Computed Fermi velocity and density of states near the Fermi level for a set of crystals that contain magnesium

For 16 crystals that contain magnesium, the Fermi velocity and density of states near the Fermi level were calculated with LDA, using FLEUR MaX-R8.1. The results are given in the table below. Before these calculations, the structures were relaxed with PBEsol. Unlike the other columns, the mean atomic mass comes from the formula alone, not from the calculations.

```
crystal	structure	mean Fermi velocity (×10⁵ m/s)	DOS within 0.2 eV of the Fermi level (states/eV per atom)	mean atomic mass (u)
LaCeMg2	Heusler	0.9	3.45	82
YMg	CsCl type	2.9	1.25	57
MgTi	WC type	2.7	1.06	36
MgPd3	Cu3Au type	3.3	0.96	86
MgMn	CsCl type	2.7	0.88	40
LuMg3	Cu3Au type	5.3	0.80	62
MgNiBi	half-Heusler	6.8	0.48	97
MgNiSb	half-Heusler	6.8	0.47	68
MgPtSb	half-Heusler	7.9	0.41	114
LiMg	CsCl type	8.9	0.41	16
Mg3Al	Cu3Au type	10.4	0.41	25
MgAl2	CdI2 type	11.6	0.36	26
MgAg	CsCl type	12.7	0.28	66
LiMgBi	half-Heusler	6.5	0.26	80
MgZrAs2	R-3m	6.1	0.21	66
MgCuBi	half-Heusler	8.0	0.20	99
```

Of the crystals in the table, MgAg has the highest Fermi velocity, at 12.7 ×10⁵ m/s, and LaCeMg2 has the lowest, at 0.9 ×10⁵ m/s. The density of states near the Fermi level and the Fermi velocity mostly move in opposite directions. A crystal with a higher density of states near the Fermi level usually has a lower Fermi velocity. Compare LiMg and MgZrAs2: the density of states near the Fermi level is higher for LiMg (0.41 states/eV per atom as opposed to 0.21 states/eV per atom), yet the Fermi velocity of LiMg is higher, at 8.9 ×10⁵ m/s against 6.1 ×10⁵ m/s. A further exception appears for Mg3Al and LiMgBi. Although the density of states near the Fermi level of Mg3Al (0.41 states/eV per atom) is higher than that of LiMgBi (0.26 states/eV per atom), the Fermi velocity of Mg3Al, 10.4 ×10⁵ m/s, is higher than the 6.5 ×10⁵ m/s found for LiMgBi.